Table of density of states near the Fermi level, mean nearest-neighbour distance, Fermi velocity and density for crystals that contain cadmium

Each of the 8 crystals that contain cadmium in the table has its density of states near the Fermi level, mean nearest-neighbour distance, Fermi velocity and density from a calculation with TPSS, run in VASP 6.6.1.

```
crystal   structure  DOS within 0.2 eV of the Fermi level (states/eV per atom)  mean nearest-neighbour distance (Å)  mean Fermi velocity (×10⁵ m/s)  density (g/cm³)
CdAg      CsCl type                                                       0.26                                 2.89                            15.0              9.8
LiGaCdPt      F-43m                                                       0.29                                 2.74                            10.9             10.1
CdPt         P4/mmm                                                       0.28                                 2.86                            10.0             14.9
BaCdPt        P-6m2                                                       0.36                                 3.00                             5.8              8.6
Cd2TeS       P4/mmm                                                       0.18                                 2.91                             5.1              6.5
Hf2Cd        I4/mmm                                                       0.66                                 3.05                             3.6             12.2
Zr2Cd        I4/mmm                                                       0.87                                 3.07                             3.4              7.4
Ti2Cd        I4/mmm                                                       0.69                                 2.82                             2.8              6.4
```

In general, the density of states near the Fermi level is lower where the Fermi velocity is higher, though not in every case. Compare LiGaCdPt with Cd2TeS: a higher Fermi velocity for LiGaCdPt (10.9 ×10⁵ m/s against 5.1 ×10⁵ m/s) comes with a higher density of states near the Fermi level (0.29 states/eV per atom against 0.18 states/eV per atom).